Point defects in crystals that contain molybdenum, calculated change in volume per atom and density of states near the Fermi level

The following values of change in volume per atom and density of states near the Fermi level were calculated for 7 point defects in crystals that contain molybdenum with optB88-vdW, using CP2K 2026.2.

```
crystal,crystal structure,defect,change in volume (%),DOS within 0.4 eV of the Fermi level (states/eV per atom)
NbMoSe4,P-6m2,25% Sb,3.62,0.805
Mo,bcc,12.5% W,0.06,0.615
TiMoSe4,P-6m2,25% Nb,0.20,0.374
TaMo2C3,P-6m2,4.17% S,1.53,0.368
TaMoS4,P-6m2,6.25% As,0.93,0.365
ReWMo2S8,Pmm2,6.25% P,-1.18,0.298
W3MoTe4Se4,Pm,25% Br,-2.90,0.283
```

The density of states near the Fermi level ranges from 0.283 states/eV per atom for W3MoTe4Se4 with 25% Br to 0.805 states/eV per atom for NbMoSe4 with 25% Sb. As a rule, though with exceptions, the crystals with a higher density of states near the Fermi level also have a larger change in volume per atom. The tendency does not hold for Mo with 12.5% W and TaMo2C3 with 4.17% S. Although Mo with 12.5% W has the higher density of states near the Fermi level, 0.615 states/eV per atom compared with 0.368 states/eV per atom, its change in volume per atom of 0.06 % is smaller than the 1.53 % of TaMo2C3 with 4.17% S.